**Degree of spin polarisation near the Fermi level, maximum atomic spin moment and density of states near the Fermi level for a set of crystals that contain iron**

For 10 crystals that contain iron I computed degree of spin polarisation near the Fermi level, maximum atomic spin moment and density of states near the Fermi level at the PBEsol level in GPAW. The table gives the values.

```
crystal   structure  degree of spin polarisation (%)  max. spin moment of an atom (μB)  DOS within 0.2 eV of the Fermi level (states/eV per atom)
FePd6Sb      P4/mmm                               43                              3.30                                                      0.677
FeTe      rock salt                               76                              2.35                                                      2.153
FeCo7         P-6m2                               55                              2.35                                                      0.952
MnFeSi4        I422                                7                              1.04                                                      0.492
FeNi2Pd      P4/mmm                               60                              2.96                                                      0.763
GaFe          P2_13                               38                              1.94                                                      0.800
FeNiF4         Cmmm                              100                              3.70                                                      0.627
FeCo4Ni3      P-4m2                               64                              2.66                                                      0.843
CrFeSiGe       P2_1                               14                              0.71                                                      0.861
Fe2Ni3Pt     P4/mmm                               53                              2.63                                                      1.044
```

Of all the crystals, FeNiF4 has the largest maximum atomic spin moment, at 3.70 μB, and CrFeSiGe has the smallest, at 0.71 μB. The maximum atomic spin moment and the degree of spin polarisation near the Fermi level tend to rise together: a larger maximum atomic spin moment usually comes with a higher degree of spin polarisation near the Fermi level. An exception is FePd6Sb: its maximum atomic spin moment (3.30 μB) is larger than that of FeTe (2.35 μB), yet its degree of spin polarisation near the Fermi level (43 %) is lower than that of FeTe (76 %). I separated the 4 crystals that contain nickel from the rest. Their mean maximum atomic spin moment is 2.99 μB, that of the rest 1.95 μB.